### A comparison of formation energy and band gap across crystals of space group R-3m that contain nitrogen

Here we consider 12 crystals of space group R-3m that contain nitrogen and report their formation energy and band gap, which were calculated at the LDA level with GPAW 26.7.0.

| crystal | formation energy (eV/atom) | band gap (eV) |
|---|---|---|
| NbAlN2 | -1.457 | 0.0 |
| ZnSiN2 | -0.671 | 2.3 |
| Li4BrN | -0.971 | 1.6 |
| Ti2CN | -1.564 | 0.0 |
| Li7Cu2N3 | -0.472 | 0.0 |
| Si2CN | 0.102 | 0.0 |
| ScAlN2 | -1.878 | 0.6 |
| ScGaN2 | -1.309 | 1.4 |
| ZnGeN2 | -0.102 | 0.7 |
| CaCN2 | -1.071 | 3.4 |
| ZnSnN2 | -0.001 | 0.7 |
| ScInN2 | -1.125 | 1.8 |

Within this table, the band gap and the formation energy show no clear relation to each other. In terms of formation energy, the table spans from ScAlN2, at -1.878 eV/atom, up to Si2CN, at 0.102 eV/atom.